Values of volume per atom and formation energy for crystals of space group Cmcm

Calculations with PET-OMAD-S, performed in UPET, provide the volume per atom and formation energy of the 9 crystals of space group Cmcm shown below.

```
crystal  volume per atom (Å³)  formation energy (eV/atom)
BaGe                   31.891                       -0.61
YGe                    22.034                       -0.98
Au2PbP2                20.633                       -0.15
BaSn                   38.184                       -0.73
K2AgAs                 28.915                       -0.37
MgTiH3                  8.812                       -0.25
CsCuS2                 33.691                       -0.59
BaSi                   30.252                       -0.46
TiAl2                  15.806                       -0.36
```

Across the table, the formation energy is usually lower where the volume per atom is larger. Compared with YGe, CsCuS2 has a larger volume per atom (33.691 Å³ versus 22.034 Å³) but a higher formation energy (-0.59 eV/atom versus -0.98 eV/atom), contrary to the general pattern. Values of the formation energy extend from -0.15 eV/atom in the case of Au2PbP2 to -0.98 eV/atom in the case of YGe. Along BaSi -0.46 eV/atom, BaGe -0.61 eV/atom, BaSn -0.73 eV/atom, where a single element is exchanged for the one below it in the periodic table, every step brings a decrease in formation energy.